We now look at 6 crystals that contain aluminium. Their effective electron mass, volume per atom, effective hole mass and band gap, as given below, come from PBE calculations carried out in VASP. With PBE, calculated band gaps usually fall short of measured ones. The volumes here come from PBE, which usually gives slightly larger values than measurement and hence slightly lower densities.

```
crystal       structure  electron mass (mₑ)  volume per atom (Å³)  hole mass (mₑ)  band gap (eV)
AlIn5AsP5            P1                0.06                  25.9            0.17            0.7
AlGa2In3AsP5         P1                0.08                  23.9            0.16            0.7
Sc2AlGa2N5         I4mm                0.23                  10.3            0.37            0.4
Na2AlGaO4         P-3m1                0.28                  12.1            1.34            1.3
Y3AlInN5             Cm                0.30                  14.1            1.01            1.8
Al2O3              Pnma                0.35                   8.4            1.24            4.3
```

For the effective hole mass, the two extremes are Na2AlGaO4, at 1.34 mₑ, and AlGa2In3AsP5, at 0.16 mₑ. Crystals with a larger effective electron mass mostly have a larger effective hole mass as well, although this is a tendency rather than a strict rule. An exception appears with AlGa2In3AsP5 and AlIn5AsP5. The effective hole mass of AlGa2In3AsP5 is smaller (0.16 mₑ, against 0.17 mₑ for AlIn5AsP5), even though AlGa2In3AsP5 has the larger effective electron mass (0.08 mₑ, against 0.06 mₑ).